The density of states near the Fermi level and mean nearest-neighbour distance of films with (101) faces

The table below holds 11 films with (101) faces. Its columns give the density of states near the Fermi level and mean nearest-neighbour distance. The values come from calculations with LDA in CP2K.

```
crystal,crystal structure,film,DOS within 0.2 eV of the Fermi level (states/eV per atom),mean nearest-neighbour distance (Å)
ZrGeSb(101),P4/nmm,6.9 Å,0.445,2.752
Co2Sn3Bi(101),–,"8 Å, Bi at the surface",0.833,2.582
CoSn2(101),–,"8 Å, Sn at the surface",0.705,2.562
ScCo2Sn3(101),–,"8 Å, Sc at the surface",0.772,2.526
Co2SiSn3(101),–,"8 Å, Si at the surface",0.717,2.427
TlNi2TeS(101),–,"7 Å, Te at the surface",1.017,2.347
CoNiSi4(101),P4/mmm,12.3 Å,0.257,2.269
TlNi2S2(101),–,"7 Å, S at the surface",0.960,2.266
Cu3SeO2(101),–,"8 Å, Se at the surface",0.535,1.958
Cu3SO2(101),–,"8 Å, S at the surface",0.522,1.934
CuO(101),–,"8 Å, O at the surface",0.655,1.852
```

Compare the density of states near the Fermi level with the mean nearest-neighbour distance. No clear pattern connects the two in this table. The range of the mean nearest-neighbour distance runs from 1.852 Å for CuO(101) to 2.752 Å for ZrGeSb(101).